For 11 crystals of the CsCl type, the product of resistivity and mean free path and Drude plasma energy were calculated with WC, using FLEUR MaX-R8.1, and the results are collected in the table. Before these calculations, the crystal structures had been relaxed with PBE. The mean atomic mass in the table is not a calculated result but follows directly from the formula.

| crystal | resistivity × mean free path (×10⁻¹⁶ Ω m²) | mean atomic mass (u) | Drude plasma energy (eV) |
|---|---|---|---|
| ScRu | 6.4 | 73 | 7.33 |
| HfOs | 24.1 | 184 | 4.29 |
| InW | 7.4 | 149 | 6.35 |
| AlIr | 22.8 | 110 | 4.39 |
| LaZn | 11.6 | 102 | 4.72 |
| YZn | 10.7 | 77 | 4.14 |
| AlRu | 5.6 | 64 | 7.70 |
| TaIn | 7.3 | 148 | 6.05 |
| HfRu | 23.5 | 140 | 4.13 |
| InMo | 7.3 | 105 | 6.06 |
| ZrOs | 17.9 | 141 | 4.96 |

No crystal here exceeds AlRu in Drude plasma energy, which reaches 7.70 eV, and none falls below HfRu, which comes to 4.13 eV. In most pairs of crystals, the one with the higher Drude plasma energy has the smaller product of resistivity and mean free path. Compare AlIr with YZn: although AlIr has the higher Drude plasma energy, 4.39 eV as opposed to 4.14 eV, its product of resistivity and mean free path (22.8 ×10⁻¹⁶ Ω m²) is larger than that of YZn (10.7 ×10⁻¹⁶ Ω m²). Although YZn (4.14 eV) and HfRu (4.13 eV) hardly differ in Drude plasma energy, the product of resistivity and mean free path is 10.7 ×10⁻¹⁶ Ω m² for the first and 23.5 ×10⁻¹⁶ Ω m² for the second. A mean Drude plasma energy of 6.39 eV is found for the 3 crystals that contain ruthenium, compared with 5.12 eV for all others.